We calculated the change in volume per atom and distance to the site's neighbours for 13 point defects in crystals that contain iron with PET-MAD-S 1.6 in UPET 0.3.1, and the results are listed below.

\begin{tabular}{lrrrr}
\hline
crystal & crystal structure & defect & change in volume (\%) & mean distance to neighbours (Å) \\
\hline
Zr6FeTe2 & P-62m & Se-doped, cell of 27 atoms & -1.45 & 2.928 \\
TiFe2Sn & Heusler & 12.5\% Al & -1.12 & 2.540 \\
Zr2Fe & I4/mcm & Mn-doped, cell of 24 atoms & 0.20 & 2.741 \\
HfCrFe2 & P4/mmm & 25\% Zr & 0.34 & 2.811 \\
Zr2FeRuSe2 & R3m & 25\% As & 0.34 & 2.796 \\
FeTe2 & Pnnm & 25\% Co & 0.59 & 2.584 \\
Be5Al4Fe2 & C2/m & Li-doped, cell of 33 atoms & 0.93 & 2.252 \\
MnFeNi & P3m1 & 25\% Cr & 1.19 & 2.447 \\
SrFe2As2 & I4/mmm & 10\% Sn & 1.34 & 2.482 \\
VAlFe2 & Immm & 25\% Zn, +2\% biaxial strain in the (110) plane & 2.13 & 2.531 \\
LaFe4P12 & Im-3 & 12.5\% Al & 2.41 & 2.463 \\
FeSi & CsCl type & Sb-doped, cell of 32 atoms & 3.36 & 2.454 \\
LiFeP & P4/nmm & 25\% Sb & 9.05 & 2.472 \\
\hline
\end{tabular}

Crystals with a larger distance to the site's neighbours mostly have a smaller change in volume per atom. LiFeP with 25% Sb and Li-doped Be5Al4Fe2 go against this. With 2.472 Å, LiFeP with 25% Sb has the larger distance to the site's neighbours (for Li-doped Be5Al4Fe2 it is 2.252 Å), but the change in volume per atom of LiFeP with 25% Sb, 9.05 %, is larger than that of Li-doped Be5Al4Fe2, 0.93 %. On average, the change in volume per atom is -0.30 % for the 3 crystals that contain zirconium and 2.02 % for the remaining ones.